This table covers 8 crystals that contain boron. Their density and volume per atom were obtained from calculations with PBEsol in the unnamed plane-wave code. The mean atomic mass is not a calculated result but follows directly from the chemical formula.

```
crystal         mean atomic mass (u)  density (g/cm³)  volume per atom (Å³)
Pt4B (R-3m)                    158.2            18.93                13.883
ReMoB2 (I-4m2)                  75.9            12.56                10.039
RuB2 (Pmmn)                     40.9             7.68                 8.840
Ga3BSb2N2 (Pm)                  61.4             6.18                16.512
Ga3BAs2N2 (Pm)                  49.7             6.02                13.717
Ga3BP2N2 (Pm)                   38.7             4.57                14.072
ScVB2O6 (R-3)                   21.4             3.78                 9.383
ScBO3 (R-3c)                    20.8             3.47                 9.934
```

The density is highest for Pt4B, with 18.93 g/cm³, and lowest for ScBO3, with 3.47 g/cm³. The density and the mean atomic mass tend to rise together in this table. One departure from the trend concerns RuB2 and Ga3BSb2N2. The density is 7.68 g/cm³ for RuB2 and 6.18 g/cm³ for Ga3BSb2N2, while the mean atomic mass is 40.9 u and 61.4 u respectively, so the mean atomic mass of RuB2 is lower. Density is mean atomic mass divided by volume per atom, so the larger volume per atom of Ga3BSb2N2, 16.512 Å³ against 8.840 Å³ for RuB2, makes it the less dense of the two despite its heavier atoms. The density increases steadily down the group in the series Ga3BP2N2 4.57 g/cm³, Ga3BAs2N2 6.02 g/cm³, Ga3BSb2N2 6.18 g/cm³.

Such calculations leave open whether each of these crystals can be synthesized. Some of them have been described only theoretically.